### Computed surface energy and mean nearest-neighbour distance for films that contain hafnium

Calculated values of surface energy and mean nearest-neighbour distance for 9 films that contain hafnium are collected in the table. The calculations used SevenNet-0 in SevenNet.

| crystal | crystal structure | film | surface energy (J/m²) | mean nearest-neighbour distance (Å) |
|---|---|---|---|---|
| HfSn3O8(010) | Cmmm | 6.9 Å | 0.90 | 2.0208 |
| HfSnO4(010) | Cmmm | 10.3 Å | 1.17 | 2.0354 |
| HfO2(001) | rutile | 6.4 Å | 1.49 | 1.9506 |
| HfMoSi(001) | Pnma | 8.2 Å | 2.27 | 2.6038 |
| BaSrHf2O6(100) | I-42m | 5.8 Å | 0.93 | 2.1082 |
| HfWC(11-20) | P3m1 | 7.7 Å | 2.44 | 2.1149 |
| Hf2Ge(101) | I4/mcm | 8.2 Å | 1.81 | 2.7635 |
| HfNbC2(11-20) | R-3m | 8.0 Å | 2.90 | 2.1795 |
| HfPtBi(110) | I4mm | 9.7 Å | 0.73 | 2.8032 |

Across the table, the mean nearest-neighbour distance and the surface energy vary without a clear connection. For the 4 crystals that contain oxygen, the mean surface energy comes to 1.12 J/m². The other crystals give a mean of 2.03 J/m².